## Crystals that contain phosphorus: effective hole mass and band gap

For 7 crystals that contain phosphorus, the effective hole mass and band gap were calculated with optB88-vdW in SIESTA 5.4.2. The values are given below. Geometries: relaxed earlier with PBEsol.

```
crystal             hole mass (mₑ)  band gap (eV)
K2BiPCO7 (P2_1/m)            1.512            3.9
Al3GaIn2P6 (P-4m2)           0.269            1.6
Al3As2P (Cc)                 0.288            1.6
Al4As3P (R3m)                0.274            1.5
Al3Ga3As4P2 (P3m1)           0.199            1.1
AlGa4As4P (R3m)              0.129            0.9
Ga3As2P (P3m1)               0.139            0.8
```

The largest band gap in the table is found for K2BiPCO7 (3.9 eV), the smallest for Ga3As2P (0.8 eV). The effective hole mass and the band gap tend to increase together. Against the tendency, the band gap of Al4As3P is smaller than that of Al3GaIn2P6 (1.5 eV against 1.6 eV), although Al4As3P has the larger effective hole mass (0.274 mₑ against 0.269 mₑ). A mean band gap of 1.1 eV is found for the 4 crystals that contain gallium, against 2.3 eV for the rest.